The following table gives the calculated lattice parameter a, formation energy and maximum zone-centre phonon frequency without LO shift for each of 7 crystals of space group P-3m1 that contain tellurium. All values were obtained with PET-OMat-S+D3(BJ) in UPET.

```
crystal       a (Å)  formation energy (eV/atom)  max. phonon at Γ, no LO shift (cm⁻¹)
SnBi2Sb2Te7    4.38                     -0.2019                                153.79
Mg2In2Te2Se3   4.15                     -0.7288                                296.78
GaInTe2        4.20                     -0.2816                                239.58
Bi3Te2Se       4.36                     -0.2180                                154.79
Cd2Sb2Te5      4.31                     -0.2084                                163.03
Bi3TeSe2       4.29                     -0.2577                                158.93
Ga2TeSe        3.94                     -0.4075                                286.05
```

On the whole, crystals with a higher formation energy also have a larger lattice parameter a. One exception is Cd2Sb2Te5. Its formation energy of -0.2084 eV/atom exceeds the -0.2180 eV/atom of Bi3Te2Se, while its lattice parameter a, at 4.31 Å, is smaller than that of Bi3Te2Se, at 4.36 Å. The formation energy ranges from -0.7288 eV/atom for Mg2In2Te2Se3 to -0.2019 eV/atom for SnBi2Sb2Te7.